Calculated ionisation energy and band gap of films that contain oxygen

The table lists 14 films that contain oxygen with their ionisation energy and band gap, all calculated with MS2 in VASP. All structures used here come from an earlier relaxation with r2SCAN.

| crystal | crystal structure | film | ionisation energy (eV) | band gap (eV) |
|---|---|---|---|---|
| MgSb2O6(100) | P4_2/mnm | 7.1 Å | 8.39 | 2.20 |
| SiGeO4(010) | Cmmm | 6.1 Å | 8.20 | 2.98 |
| GeSnO4(001) | I4_1/a | 5.4 Å | 7.98 | 1.79 |
| YAsO4(110) | I4_1/amd | 10.0 Å | 7.77 | 4.01 |
| HfSnO4(100) | Cmmm | 13.5 Å | 7.59 | 1.74 |
| SnO2(0001) | P3_221 | 8.3 Å | 7.58 | 2.11 |
| ZnWO4(010) | P2/c | 11.4 Å | 7.26 | 3.12 |
| Al2O3(100) | C2/m | 11.6 Å | 7.04 | 4.87 |
| NaNO2(010) | Imm2 | 10.8 Å | 6.60 | 2.44 |
| NbBiO4(110) | Cmc2_1 | 11.3 Å | 6.54 | 2.80 |
| Zn2SnO4(010) | Pbam | 14.6 Å | 6.26 | 1.55 |
| MnSeO3(100) | Pnma | 12.0 Å | 5.64 | 1.69 |
| MgO(10-10) | wurtzite | 5.7 Å | 5.62 | 3.18 |
| Ca2PbO4(010) | Pbam | 9.7 Å | 5.13 | 1.85 |

The ionisation energies do not follow the band gaps in any clear way in these data.